This entry collects the longitudinal speed of sound and bulk modulus of 11 crystals that contain tellurium. The values are results of PET-OMat-S calculations performed with UPET.

```json
[
  {"crystal": "TlBiTe2", "structure": "R-3m", "longitudinal speed of sound (km/s)": 2.4, "bulk modulus (GPa)": 27.1},
  {"crystal": "Hg4Te3Se", "structure": "P-43m", "longitudinal speed of sound (km/s)": 2.7, "bulk modulus (GPa)": 34.7},
  {"crystal": "CdHgTeSe", "structure": "I-4m2", "longitudinal speed of sound (km/s)": 2.9, "bulk modulus (GPa)": 37.6},
  {"crystal": "HgZnTe2", "structure": "R3m", "longitudinal speed of sound (km/s)": 3.0, "bulk modulus (GPa)": 37.1},
  {"crystal": "ZnIn2Te2Se2", "structure": "Fmm2", "longitudinal speed of sound (km/s)": 3.0, "bulk modulus (GPa)": 27.0},
  {"crystal": "Pb4Te2SeS", "structure": "P2/m", "longitudinal speed of sound (km/s)": 3.0, "bulk modulus (GPa)": 43.0},
  {"crystal": "Cd3Te2Se", "structure": "Imm2", "longitudinal speed of sound (km/s)": 3.2, "bulk modulus (GPa)": 37.1},
  {"crystal": "Zn7HgTe7Se", "structure": "Pm", "longitudinal speed of sound (km/s)": 3.5, "bulk modulus (GPa)": 41.6},
  {"crystal": "ThAsTe", "structure": "P4/nmm", "longitudinal speed of sound (km/s)": 3.7, "bulk modulus (GPa)": 71.3},
  {"crystal": "Ge2TeSe", "structure": "R-3m", "longitudinal speed of sound (km/s)": 4.0, "bulk modulus (GPa)": 51.9},
  {"crystal": "Hf5TiTe6", "structure": "P-62m", "longitudinal speed of sound (km/s)": 4.3, "bulk modulus (GPa)": 102.1}
]
```

- The values of longitudinal speed of sound lie between 2.4 km/s, found for TlBiTe2, and 4.3 km/s, found for Hf5TiTe6.
- A tendency is apparent: the bulk modulus is mostly higher in those crystals where the longitudinal speed of sound is higher.
- Compare ZnIn2Te2Se2 and Hg4Te3Se: the longitudinal speed of sound is higher for ZnIn2Te2Se2 (3.0 km/s against 2.7 km/s), whereas the bulk modulus of ZnIn2Te2Se2 is lower (27.0 GPa against 34.7 GPa). This does not follow the tendency.

It should be borne in mind that such calculations do not establish whether all these crystals can be made. Some of them are purely hypothetical.